### Calculated formation energy and Poisson's ratio for crystals that contain tungsten

I calculated the formation energy and Poisson's ratio of 10 crystals that contain tungsten with PET-OMat-S, using UPET, and the values are collected in the table below.

```
crystal           formation energy (eV/atom)  Poisson's ratio
Zr2W2C3 (R3m)                        -0.4891            0.315
TiNi3Ir3W (Pmm2)                     -0.3865            0.290
NbW2Si5Ge (Cm)                       -0.3175            0.200
WMoN2 (Pmm2)                         -0.3136            0.332
W3Si5Ge (Fmm2)                       -0.2467            0.206
HfWSi4 (Amm2)                        -0.2162            0.329
Ta2CrW3C6 (Cm)                       -0.1534            0.246
WSiGe (P4/nmm)                       -0.1195            0.206
CrW3 (Fm-3m)                          0.0638            0.302
TaW4Mo3 (Pm)                          0.1004            0.342
```

I get the highest formation energy for TaW4Mo3 (0.1004 eV/atom) and the lowest formation energy for Zr2W2C3 (-0.4891 eV/atom). I can't find any clear relation between formation energy and Poisson's ratio in this table.